Calculated defect formation energy, outward shift of the neighbours and maximum gap near the Fermi level of point defects in crystals that contain scandium

This table gives the defect formation energy, outward shift of the neighbours and maximum gap near the Fermi level of 10 point defects in crystals that contain scandium as calculated with r2SCAN in VASP 6.6.1.

<table>
<tr><th>crystal</th><th>crystal structure</th><th>defect</th><th>defect formation energy (eV)</th><th>mean outward shift of neighbours (Å)</th><th>max. gap near the Fermi level (eV)</th></tr>
<tr><td>ScAlInN3</td><td>P3m1</td><td>N vacancy (next to 3 In and 3 Sc), cell of 23 atoms</td><td>3.347</td><td>−0.001</td><td>1.6</td></tr>
<tr><td>Sc3InN4</td><td>Pm-3m</td><td>N vacancy (next to 6 Sc), cell of 31 atoms</td><td>4.505</td><td>0.081</td><td>0.5</td></tr>
<tr><td>ScAl2GaO6</td><td>R3</td><td>Sc-on-Ga antisite, cell of 40 atoms</td><td>−4.093</td><td>0.065</td><td>5.4</td></tr>
<tr><td>ScZnInO4</td><td>R3m</td><td>Sc-on-Zn antisite, cell of 28 atoms</td><td>−3.761</td><td>−0.002</td><td>2.6</td></tr>
<tr><td>Sc3Al3WO12</td><td>R3</td><td>Al vacancy, cell of 37 atoms</td><td>10.281</td><td>0.385</td><td>1.6</td></tr>
<tr><td>ScInN2</td><td>P3m1</td><td>N vacancy (site 4 of 6), cell of 35 atoms</td><td>4.652</td><td>0.096</td><td>0.9</td></tr>
<tr><td>LuScTa2O8</td><td>C2</td><td>Ta vacancy (site 1 of 2), cell of 23 atoms</td><td>17.683</td><td>0.315</td><td>2.7</td></tr>
<tr><td>Sc2AlN3</td><td>Cmcm</td><td>Sc-on-Al antisite, cell of 24 atoms</td><td>−1.892</td><td>0.071</td><td>0.7</td></tr>
<tr><td>Sc2SO2</td><td>P6_3/mmc</td><td>Sc vacancy, cell of 29 atoms</td><td>11.842</td><td>0.207</td><td>2.4</td></tr>
<tr><td>Sc3Al3Ga2P8</td><td>Cmm2</td><td>Ga-on-P antisite (next to 2 Al, 1 Ga and 1 Sc), cell of 32 atoms</td><td>2.949</td><td>0.000</td><td>0.3</td></tr>
</table>

The largest outward shift of the neighbours in this set belongs to the Al vacancy in Sc3Al3WO12 (0.385 Å) and the smallest to the Sc-on-Zn antisite in ScZnInO4 (−0.002 Å). As a rule, where the outward shift of the neighbours is larger, the defect formation energy is higher too. The outward shift of the neighbours of the Sc-on-Ga antisite in ScAl2GaO6 is larger than that of the N vacancy in ScAlInN3, 0.065 Å compared with −0.001 Å, and still its defect formation energy is lower: −4.093 eV for the Sc-on-Ga antisite in ScAl2GaO6, 3.347 eV for the N vacancy in ScAlInN3. Splitting the table into the 5 crystals that contain oxygen and the rest gives mean outward shift of the neighbours values of 0.194 Å and 0.049 Å.

The energies listed are for neutral defects, where atoms are exchanged with the pure elements.